### Computed maximum zone-centre phonon frequency without LO shift and volume per atom for crystals of space group P4/nmm

Listed here are 8 crystals of space group P4/nmm together with their maximum zone-centre phonon frequency without LO shift and volume per atom. All values were obtained from LDA calculations carried out in SIESTA 5.4.2.

\begin{tabular}{lrr}
\hline
crystal & max. phonon at Γ, no LO shift (cm⁻¹) & volume per atom (Å³) \\
\hline
ZnSnO2 & 605.65 & 16.157 \\
SnO & 471.03 & 16.941 \\
KCdSb & 155.97 & 29.489 \\
NaCuSe & 203.80 & 17.588 \\
TiAg & 296.84 & 16.082 \\
CuI & 182.09 & 24.445 \\
TiCu & 319.68 & 13.317 \\
NaAuSe & 219.74 & 21.909 \\
\hline
\end{tabular}

Among these crystals, KCdSb shows the largest volume per atom (29.489 Å³), while TiCu shows the smallest (13.317 Å³). As a rule, though with some exceptions, the volume per atom is smaller for crystals whose maximum zone-centre phonon frequency without LO shift is higher. Against this tendency, the volume per atom of ZnSnO2 is larger than that of TiCu, 16.157 Å³ as opposed to 13.317 Å³, even though ZnSnO2 has the higher maximum zone-centre phonon frequency without LO shift of the two (605.65 cm⁻¹ as opposed to 319.68 cm⁻¹).